Here we list 16 crystals of space group Pm that contain selenium together with their lattice parameter b and formation energy. The values are results of PBE+D3(BJ) calculations that we run in VASP 6.6.1. The column for mean atomic mass comes from the formula alone.

<table>
<tr><th>crystal</th><th>mean atomic mass (u)</th><th>b (Å)</th><th>formation energy (eV/atom)</th></tr>
<tr><td>Ta2W2Se3S5</td><td>93.9</td><td>3.28</td><td>-0.8983</td></tr>
<tr><td>ZrHfSe6</td><td>92.9</td><td>3.71</td><td>-1.0604</td></tr>
<tr><td>ReWSe4</td><td>114.3</td><td>3.23</td><td>-0.3826</td></tr>
<tr><td>HfPdTe2Se2</td><td>116.3</td><td>3.84</td><td>-0.6228</td></tr>
<tr><td>Zr3VSe6S2</td><td>71.9</td><td>3.62</td><td>-1.2040</td></tr>
<tr><td>Hf2TeSe2S</td><td>112.4</td><td>3.72</td><td>-1.2830</td></tr>
<tr><td>Al3GaIn4Se5S3</td><td>68.8</td><td>3.81</td><td>-0.6097</td></tr>
<tr><td>Nb4Se7S</td><td>79.7</td><td>3.41</td><td>-0.8873</td></tr>
<tr><td>NbVW2SeS7</td><td>67.9</td><td>3.20</td><td>-0.9469</td></tr>
<tr><td>LuTaSe2S2</td><td>96.3</td><td>3.62</td><td>-1.2649</td></tr>
<tr><td>Al8Te3Se3S2</td><td>56.2</td><td>3.82</td><td>-0.5482</td></tr>
<tr><td>TiReSe2S2</td><td>76.0</td><td>3.18</td><td>-0.7183</td></tr>
<tr><td>HfTaSe2S2</td><td>96.9</td><td>3.50</td><td>-1.2148</td></tr>
<tr><td>ZrHf3Te3Se5</td><td>117.0</td><td>3.79</td><td>-1.1392</td></tr>
<tr><td>WMo3Te5Se3</td><td>112.2</td><td>3.39</td><td>-0.2997</td></tr>
<tr><td>NbW3Te4Se4</td><td>122.6</td><td>3.42</td><td>-0.3634</td></tr>
</table>

In this table, formation energy and lattice parameter b show no clear relation.